Below are 9 films with (001) faces with their surface energy and mean nearest-neighbour distance, as calculated in MACE with MACE-MPA-0.

| crystal | crystal structure | film | surface energy (J/m²) | mean nearest-neighbour distance (Å) |
|---|---|---|---|---|
| CsBr(001) | rock salt | 3.6 Å | 0.086 | 3.669 |
| AuSb2(001) | Pa-3 | 10.0 Å | 0.349 | 2.751 |
| Al(001) | fcc | 22.1 Å | 0.997 | 2.855 |
| CoIrSiGe(001) | P2_1 | 4.8 Å | 1.178 | 2.428 |
| LuNi4P2(001) | P4_2/mnm | 5.3 Å | 1.810 | 2.300 |
| Sc2AlN3(001) | C2/m | 11.8 Å | 1.966 | 2.057 |
| Al2CoPt(001) | P2_1 | 9.4 Å | 2.079 | 2.439 |
| Ta2V(001) | Fmmm | 6.6 Å | 2.339 | 2.614 |
| AlMoB(001) | Cmcm | 7.7 Å | 2.665 | 2.139 |

There is a rough trend that the surface energy is lower where the mean nearest-neighbour distance is larger. Ta2V(001) and LuNi4P2(001) do not follow this. The mean nearest-neighbour distance of Ta2V(001) is larger (2.614 Å versus 2.300 Å), but its surface energy of 2.339 J/m² is higher than the 1.810 J/m² of LuNi4P2(001). Of all crystals in the table, CsBr(001) has the largest mean nearest-neighbour distance (3.669 Å) and Sc2AlN3(001) the smallest mean nearest-neighbour distance (2.057 Å).